The table lists band gap and formation energy for 9 crystals of space group Fmm2 that contain tin, calculated with PBE in GPAW 26.7.0. The mean atomic mass depends only on the formula of a crystal and is therefore not part of the calculated results.

| crystal | band gap (eV) | formation energy (eV/atom) | mean atomic mass (u) |
|---|---|---|---|
| Cs2SnI3Br3 | 0.584 | -1.2143 | 111.66 |
| Rb2SnI3Br3 | 0.508 | -1.1615 | 101.12 |
| K2SnI3Br3 | 0.476 | -1.1197 | 90.81 |
| Na2SnI3Br3 | 0.586 | -0.9718 | 87.23 |
| SiSnS4 | 1.691 | -0.4150 | 45.84 |
| Li5CdAg6Sn4 | 0.000 | -0.2190 | 79.32 |
| Li2Hg2Sn2Sb3As | 0.000 | -0.1217 | 109.27 |
| LiCd5Ag6Sn4 | 0.000 | -0.0157 | 105.69 |
| Si2GeSn2C3 | 0.000 | 0.4981 | 50.28 |

The series Na2SnI3Br3 0.586 eV, K2SnI3Br3 0.476 eV, Rb2SnI3Br3 0.508 eV, Cs2SnI3Br3 0.584 eV differs in a single element, taken from successive rows of one group, and its band gap goes up at some steps and down at others. As a rule, though not without exceptions, the formation energy is lower for crystals whose band gap is larger. The comparison of SiSnS4 with Rb2SnI3Br3 runs against the tendency: the band gap of SiSnS4 is larger (1.691 eV against 0.508 eV), whereas its formation energy is higher (-0.4150 eV/atom against -1.1615 eV/atom). Not every crystal in this set has necessarily been made, and some exist only on paper. Calculations of this kind cannot settle whether they can be.